Calculations with PBEsol, performed in VASP 6.6.1, provide the bulk modulus and entropy at 298 K of the 17 crystals of space group Pm-3m shown below.

```
crystal   bulk modulus (GPa)  entropy at 298 K (J/(K·mol of atoms))
Ba3PbO                    40                                  49.28
La4Se3S                   81                                  38.30
La4SbP3                   71                                  36.31
Y3ScS4                   104                                  29.49
LaY3Se4                   84                                  38.59
Rb4Br3Cl                  14                                  52.82
Sc4Sb3P                   77                                  33.63
VO                       283                                  16.21
TaO                      286                                  23.02
Ti4C3N                   276                                  12.69
NbO                      265                                  19.79
Hf4C3N                   266                                  20.03
Mg3CdO4                  155                                  19.68
HfNb3C4                  306                                  17.42
Y4SbP3                    82                                  31.03
Ca4Se3S                   54                                  33.29
Zr4C3N                   245                                  16.99
```

A higher entropy at 298 K tends to go with a lower bulk modulus, although the relation is not strict. Against this tendency, the bulk modulus of TaO is higher than that of Zr4C3N, 286 GPa as opposed to 245 GPa, even though TaO has the higher entropy at 298 K of the two (23.02 J/(K·mol of atoms) as opposed to 16.99 J/(K·mol of atoms)). In the case of LaY3Se4 and Ca4Se3S, too, the expected relation does not hold. The entropy at 298 K of LaY3Se4 is higher (38.59 J/(K·mol of atoms) versus 33.29 J/(K·mol of atoms) for Ca4Se3S), but the bulk modulus of LaY3Se4 is higher (84 GPa versus 54 GPa). At 52.82 J/(K·mol of atoms), Rb4Br3Cl has the highest entropy at 298 K in the table, and Ti4C3N, at 12.69 J/(K·mol of atoms), has the lowest. For the 4 crystals that contain carbon, the mean entropy at 298 K comes to 16.78 J/(K·mol of atoms), whereas the other crystals average 32.42 J/(K·mol of atoms).